Single layers: ionisation energy, electron affinity and band gap

VASP was used with PBE+SOC to calculate ionisation energy, electron affinity and band gap. The calculations cover 9 single layers. The table below gives the results. The calculations start from structures that had already been relaxed with PBE.

| crystal | ionisation energy (eV) | electron affinity (eV) | band gap (eV) |
|---|---|---|---|
| GeSe | 4.5 | 3.4 | 1.12 |
| WMoTe4 | 4.6 | 3.7 | 0.85 |
| GeS | 5.1 | 3.4 | 1.70 |
| GeSnO2 | 5.4 | 3.2 | 2.26 |
| GeTe | 4.2 | 3.4 | 0.81 |
| WMoSe4 | 5.0 | 3.8 | 1.29 |
| GeSe2 | 4.9 | 4.4 | 0.57 |
| GeS2 | 5.7 | 4.3 | 1.38 |
| GeO2 | 8.4 | 5.4 | 2.96 |

Sorting by band gap gives a rough picture of the ionisation energy. Crystals with a larger band gap mostly also have a higher ionisation energy. Compare GeSe with GeSe2. The band gap is 1.12 eV for GeSe and 0.57 eV for GeSe2, so it is larger for GeSe. The ionisation energy is 4.5 eV for GeSe and 4.9 eV for GeSe2, which is lower for GeSe. The band gap is largest for GeO2 (2.96 eV) and smallest for GeSe2 (0.57 eV).